# Maximum zone-centre phonon frequency without LO shift, elastic constant C33 and elastic constant C11 for a set of crystals of space group P3m1

Here we consider 13 crystals of space group P3m1 and report their maximum zone-centre phonon frequency without LO shift, elastic constant C33 and elastic constant C11, which were calculated at the SevenNet-l3i5 level with SevenNet 0.13.0.

```
crystal     max. phonon at Γ, no LO shift (cm⁻¹)  C33 (GPa)  C11 (GPa)
Mg3Cd3SeS5                                 349.6         82      75.26
Ni3PtSiPb                                  408.2        100     158.77
HfGe3Sn4                                   222.3        101      64.17
CaZnCdO3                                   513.3        134     121.64
MgZn2SnO4                                  544.6        144     134.23
ScInO3                                     555.0        146     226.99
Ga2CO                                      641.8        171     240.13
ZnCdO2                                     524.3        185     138.33
Si5SnPbC5                                  793.1        207     259.36
CoCuRhIr                                   344.4        256     331.74
Ti2Nb3VN6                                  637.0        363     355.64
HfNbCN                                     797.5        522     470.77
Zr3WMo2N6                                  624.6        559     373.34
```

The maximum zone-centre phonon frequency without LO shift ranges from 222.3 cm⁻¹ for HfGe3Sn4 to 797.5 cm⁻¹ for HfNbCN. Crystals with a higher elastic constant C11 tend to have a higher maximum zone-centre phonon frequency without LO shift as well. Among the departures from this tendency is CoCuRhIr. Its elastic constant C11 of 331.74 GPa exceeds the 134.23 GPa of MgZn2SnO4, whereas its maximum zone-centre phonon frequency without LO shift (344.4 cm⁻¹) is lower than the 544.6 cm⁻¹ found for MgZn2SnO4. If we separate the 3 crystals that contain carbon from the rest, their mean maximum zone-centre phonon frequency without LO shift is 744.1 cm⁻¹, against 472.3 cm⁻¹ for the others.